Lattice parameter a, density and formation energy of crystals of the CsCl type that contain niobium

Take 10 crystals of the CsCl type that contain niobium. Their lattice parameter a, density and formation energy were worked out with PET-OMat-S in UPET 0.3.1, and that is what the table shows. Keep in mind that the mean atomic mass is fixed by the formula and isn't calculated.

```
crystal  a (Å)  density (g/cm³)  mean atomic mass (u)  formation energy (eV/atom)
LiNb     3.130             5.41                  49.9                      0.6120
YNb      3.634             6.29                  90.9                      0.5282
NbCu     3.131             8.46                  78.2                      0.2032
HfNb     3.419            11.28                 135.7                      0.1290
TiNb     3.273             6.67                  70.4                      0.0711
NbV      3.171             7.49                  71.9                      0.0637
TaNb     3.318            12.45                 136.9                      0.0046
NbW      3.247            13.42                 138.4                     −0.0131
NbMo     3.235             9.26                  94.4                     −0.0937
NbRu     3.179            10.03                  97.0                     −0.1436
```

- Of all the crystals here, the density is highest for NbW (13.42 g/cm³) and lowest for LiNb (5.41 g/cm³).
- There is a tendency here: where the mean atomic mass is higher, the density is usually higher too.
- The tendency does not hold for every pair. YNb has the higher mean atomic mass (90.9 u against 71.9 u for NbV), yet its density of 6.29 g/cm³ is lower than that of NbV, at 7.49 g/cm³.
- YNb is less dense than NbV even though its atoms are heavier, and the reason is that they take up more room, with a volume per atom of 24.0 Å³ against 16.0 Å³.